## Table of density, formation energy, lattice parameter c and volume per atom: crystals of space group R32

Each of the 13 crystals of space group R32 below was calculated with PW91 in SIESTA 5.4.2, and the table gives the resulting density, formation energy, lattice parameter c and volume per atom.

```
crystal,density (g/cm³),formation energy (eV/atom),c (Å),volume per atom (Å³)
Mg5Au,4.3,-0.208,14.8421,20.37
Sc2AlBiO6,5.6,-2.690,14.3372,12.53
ScAlO3,3.9,-3.398,13.6643,10.34
Mg5In,2.8,-0.049,15.5890,23.04
Au5Bi,16.8,0.080,14.4906,19.65
Mg5Pb,3.8,-0.027,15.8405,24.12
CuAu5,17.0,0.005,14.2710,17.10
Sc2TiBiO6,5.7,-2.718,14.0892,12.85
ScInO3,5.4,-2.681,14.6275,12.70
LuSc2BiO6,7.3,-2.954,13.7759,12.97
Mg5Ag,3.0,-0.075,15.0262,20.98
Au5Sb,16.1,0.060,14.4647,19.01
Au5Sn,16.3,-0.036,14.6402,18.77
```

The largest lattice parameter c in the set belongs to Mg5Pb at 15.8405 Å, the smallest to ScAlO3 at 13.6643 Å. The volume per atom and the lattice parameter c tend to go together. A larger volume per atom usually comes with a larger lattice parameter c.

CuAu5 and ScInO3 go the other way. Although the volume per atom of CuAu5 is larger (17.10 Å³ versus 12.70 Å³), its lattice parameter c of 14.2710 Å is smaller than the 14.6275 Å found for ScInO3. The mean lattice parameter c is 15.3245 Å for the 4 crystals that contain magnesium and 14.2623 Å for those that do not.